Calculations with r2SCAN in VASP 6.6.1 give the maximum gap near the Fermi level and distance to the site's neighbours of the 11 zinc-doped crystals that contain selenium listed here.

| crystal | crystal structure | defect | max. gap near the Fermi level (eV) | mean distance to neighbours (Å) |
|---|---|---|---|---|
| RbLiSe | P4/nmm | Zn-doped, cell of 24 atoms | 2.327 | 2.72 |
| Mg2Cd4TeSe5 | P3m1 | Zn-doped, cell of 48 atoms | 0.744 | 2.57 |
| InTlSe2 | I4/mcm | Zn-doped, cell of 32 atoms | 0.969 | 2.52 |
| Cd3TeSe2 | P6_3mc | Zn-doped, cell of 36 atoms | 0.585 | 2.51 |
| LiGaSe2 | I-42d | Zn-doped, cell of 32 atoms | 2.231 | 2.48 |
| InCuSe2 | I-42d | Zn-doped, cell of 32 atoms | 0.210 | 2.47 |
| Ga2BiSe4 | P4/nnc | Zn-doped, cell of 28 atoms | 2.081 | 2.47 |
| Ga2CdSe4 | I-4 | Zn-doped, cell of 35 atoms | 1.892 | 2.45 |
| VCu3Se4 | P-43m | Zn-doped, cell of 32 atoms | 0.321 | 2.44 |
| AlGaAg2Se4 | I-4 | Zn-doped, cell of 32 atoms | 1.218 | 2.43 |
| Cd6SeS5 | Cm | Zn-doped, cell of 36 atoms | 1.519 | 2.41 |

The largest distance to the site's neighbours in the table belongs to Zn-doped RbLiSe (2.72 Å), the smallest to Zn-doped Cd6SeS5 (2.41 Å). The distance to the site's neighbours does not follow the maximum gap near the Fermi level in any clear way for these crystals.